For 9 crystals of space group R3m that contain phosphorus we compute the band gap, shear modulus and elastic constant C44 with r2SCAN, using the unnamed plane-wave code, and collect the results in the table below.

<table>
<tr><th>crystal</th><th>band gap (eV)</th><th>shear modulus (GPa)</th><th>C44 (GPa)</th></tr>
<tr><td>Al2PN</td><td>0.0</td><td>66.7</td><td>57.68</td></tr>
<tr><td>InBSbP</td><td>0.7</td><td>49.1</td><td>39.82</td></tr>
<tr><td>GaIn3As2P2</td><td>0.5</td><td>34.7</td><td>30.27</td></tr>
<tr><td>ZnAlPSe</td><td>2.5</td><td>40.9</td><td>35.68</td></tr>
<tr><td>Ti2InNi2P</td><td>0.3</td><td>74.3</td><td>77.55</td></tr>
<tr><td>In3BAs2P2</td><td>0.0</td><td>31.0</td><td>30.35</td></tr>
<tr><td>GaBP2</td><td>0.7</td><td>86.0</td><td>79.71</td></tr>
<tr><td>GaInP2</td><td>1.1</td><td>42.7</td><td>38.12</td></tr>
<tr><td>Ti2GaNi2P</td><td>0.7</td><td>89.6</td><td>85.43</td></tr>
</table>

The band gap does not follow the shear modulus in any evident way here.